## Maximum atomic spin moment and maximum gap near the Fermi level across point defects in crystals that contain oxygen

The table below lists 7 point defects in crystals that contain oxygen with their maximum atomic spin moment and maximum gap near the Fermi level, all calculated with r2SCAN+D3(BJ) in the unnamed plane-wave code.

| crystal | crystal structure | defect | max. spin moment of an atom (μB) | max. gap near the Fermi level (eV) |
|---|---|---|---|---|
| HfO2 | Pca2_1 | 6.25% Y | 0.10 | 4.90 |
| LiTaO3 | R3c | 7.14% Te | 0.17 | 2.60 |
| AgCNO | Cmcm | C-on-N antisite, cell of 32 atoms | 0.19 | 1.77 |
| RbBe2BO3F2 | R32 | Be vacancy, cell of 35 atoms | 0.40 | 5.98 |
| Ca2Nb2O7 | Fd-3m | Na-doped, cell of 44 atoms | 0.42 | 2.09 |
| Mg4CdO5 | I4/m | Cu-doped, cell of 40 atoms | 0.66 | 1.67 |
| Ta2O5 | C2/c | 12.5% Ir | 0.89 | 1.59 |

Crystals with a larger maximum atomic spin moment mostly have a smaller maximum gap near the Fermi level, although this is a tendency rather than a strict rule. Not every pair follows this. Although the Be vacancy in RbBe2BO3F2 has a larger maximum atomic spin moment than LiTaO3 with 7.14% Te (0.40 μB against 0.17 μB), its maximum gap near the Fermi level is larger (5.98 eV against 2.60 eV). The maximum gap near the Fermi level ranges from 1.59 eV for Ta2O5 with 12.5% Ir up to 5.98 eV for the Be vacancy in RbBe2BO3F2.